I ran PBE0@PBE calculations in GPAW for 6 crystals of two elements. The table gives their band gaps. The geometries come from an earlier relaxation with r2SCAN+D3(BJ). That is not the method behind the values here. Mean atomic mass needs no calculation here. The formula alone gives it.

```
crystal          mean atomic mass (u)  band gap (eV)
H2S (P4_2nm)                       11           6.54
Li2S (rutile)                      15           4.45
P4S5 (P2_1/m)                      32           3.89
PbI2 (P6_3mc)                     154           3.62
In2Te5 (Cmc2_1)                   124           1.88
InSe (P-6m2)                       97           1.70
```

Band gap and mean atomic mass mostly move in opposite directions. Where the band gap is larger, the mean atomic mass is usually lower. PbI2 and InSe go against this. PbI2 has the larger band gap, 3.62 eV against 1.70 eV. Yet its mean atomic mass is higher, 154 u against 97 u. For the 3 crystals that contain sulfur, I get a mean band gap of 4.96 eV. The remaining ones give 2.40 eV. H2S has the largest band gap in the table, at 6.54 eV. InSe has the smallest, at 1.70 eV.